Calculations with SevenNet-0 in SevenNet provided the outward shift of the neighbours, defect formation energy and maximum shift of a host atom of the 11 point defects in crystals that contain nitrogen collected in the following table.

| crystal | crystal structure | defect | mean outward shift of neighbours (Å) | defect formation energy (eV) | max. shift of a host atom (Å) |
|---|---|---|---|---|---|
| In2BP2N | P3m1 | N-on-P antisite (4-fold site), cell of 24 atoms | −0.29 | 0.1 | 0.43 |
| YSc2Al3N6 | C2/m | Y-on-Sc antisite, cell of 36 atoms | 0.07 | 1.1 | 0.20 |
| Sn3N4 | Fd-3m | N vacancy, cell of 27 atoms | −0.03 | 1.3 | 0.18 |
| Ti2TaN3 | P-3m1 | N vacancy (site 3 of 3), cell of 47 atoms | −0.01 | 1.9 | 0.10 |
| ZrHf4N5 | R3m | Hf vacancy (site 3 of 4), cell of 29 atoms | 0.27 | 2.2 | 0.27 |
| ZrHfCrN3 | P3m1 | Cr-on-Zr antisite, cell of 36 atoms | −0.07 | 2.3 | 0.15 |
| TaNb4N5 | P-6m2 | N vacancy (site 2 of 3), cell of 39 atoms | 0.02 | 3.3 | 0.03 |
| ZrHf2CN2 | P-3m1 | N vacancy, cell of 23 atoms | 0.03 | 3.3 | 0.05 |
| Hf3TiC3N | R3m | N vacancy, cell of 31 atoms | 0.05 | 3.4 | 0.05 |
| ScAl5N6 | Cm | N vacancy (site 1 of 6), cell of 35 atoms | 0.04 | 5.1 | 0.10 |
| Si3Ge3N8 | R3 | Ge vacancy, cell of 27 atoms | 0.00 | 8.1 | 0.14 |

The values of the maximum shift of a host atom span the interval between 0.03 Å, found for the N vacancy in TaNb4N5, and 0.43 Å, found for the N-on-P antisite in In2BP2N. The table shows a tendency for the maximum shift of a host atom to decrease as the defect formation energy increases, such that crystals with a higher defect formation energy mostly have a smaller maximum shift of a host atom. A counterexample is provided by the Ge vacancy in Si3Ge3N8 and the N vacancy in TaNb4N5. With a defect formation energy of 8.1 eV, the Ge vacancy in Si3Ge3N8 exceeds the 3.3 eV of the N vacancy in TaNb4N5 in this respect, yet its maximum shift of a host atom is larger: 0.14 Å, as opposed to 0.03 Å for the N vacancy in TaNb4N5.